The transverse speed of sound, minimum optical phonon frequency and effective electron mass of 10 crystals that contain fluorine are given below. These values come from calculations with PBEsol in GPAW 26.7.0. One column is not a calculated result. The mean atomic mass follows from the formula of each crystal.

```json
[
  {"crystal": "CsCaF3", "structure": "cubic perovskite", "transverse speed of sound (km/s)": 2.642, "mean atomic mass (u)": 46, "min. optical phonon at Γ (cm⁻¹)": 85.9, "electron mass (mₑ)": 0.442},
  {"crystal": "CsLuF4", "structure": "R-3m", "transverse speed of sound (km/s)": 2.038, "mean atomic mass (u)": 64, "min. optical phonon at Γ (cm⁻¹)": 49.4, "electron mass (mₑ)": 0.450},
  {"crystal": "NaCdF3", "structure": "cubic perovskite", "transverse speed of sound (km/s)": 2.166, "mean atomic mass (u)": 38, "min. optical phonon at Γ (cm⁻¹)": -134.4, "electron mass (mₑ)": 0.464},
  {"crystal": "RbLuF4", "structure": "R-3m", "transverse speed of sound (km/s)": 2.207, "mean atomic mass (u)": 56, "min. optical phonon at Γ (cm⁻¹)": 60.1, "electron mass (mₑ)": 0.491},
  {"crystal": "MgF2", "structure": "rutile", "transverse speed of sound (km/s)": 4.016, "mean atomic mass (u)": 21, "min. optical phonon at Γ (cm⁻¹)": 76.0, "electron mass (mₑ)": 0.522},
  {"crystal": "In2SnF6", "structure": "Fm-3m", "transverse speed of sound (km/s)": 1.098, "mean atomic mass (u)": 51, "min. optical phonon at Γ (cm⁻¹)": -54.7, "electron mass (mₑ)": 0.563},
  {"crystal": "LaAgF4", "structure": "R-3m", "transverse speed of sound (km/s)": 1.824, "mean atomic mass (u)": 54, "min. optical phonon at Γ (cm⁻¹)": 41.8, "electron mass (mₑ)": 0.599},
  {"crystal": "CsRbSnF6", "structure": "P3m1", "transverse speed of sound (km/s)": 1.575, "mean atomic mass (u)": 50, "min. optical phonon at Γ (cm⁻¹)": 47.3, "electron mass (mₑ)": 0.652},
  {"crystal": "Ba2HF3", "structure": "R3m", "transverse speed of sound (km/s)": 2.288, "mean atomic mass (u)": 55, "min. optical phonon at Γ (cm⁻¹)": 64.6, "electron mass (mₑ)": 1.594},
  {"crystal": "CsRbNiF6", "structure": "F-43m", "transverse speed of sound (km/s)": 1.524, "mean atomic mass (u)": 43, "min. optical phonon at Γ (cm⁻¹)": 63.9, "electron mass (mₑ)": 3.928}
]
```

- Compare any two crystals in the table. In most cases, the one with the higher transverse speed of sound also has the higher minimum optical phonon frequency.
- NaCdF3 and CsRbNiF6 run against this tendency. Although NaCdF3 has the higher transverse speed of sound (2.166 km/s, compared with 1.524 km/s for CsRbNiF6), its minimum optical phonon frequency of -134.4 cm⁻¹ is lower than the 63.9 cm⁻¹ of CsRbNiF6.
- The highest minimum optical phonon frequency in the table belongs to CsCaF3, at 85.9 cm⁻¹. The lowest belongs to NaCdF3, at -134.4 cm⁻¹.

Look at the signs of the phonon frequencies in the table. A negative value marks an imaginary frequency. Such a frequency tells us that this form of the structure is not stable.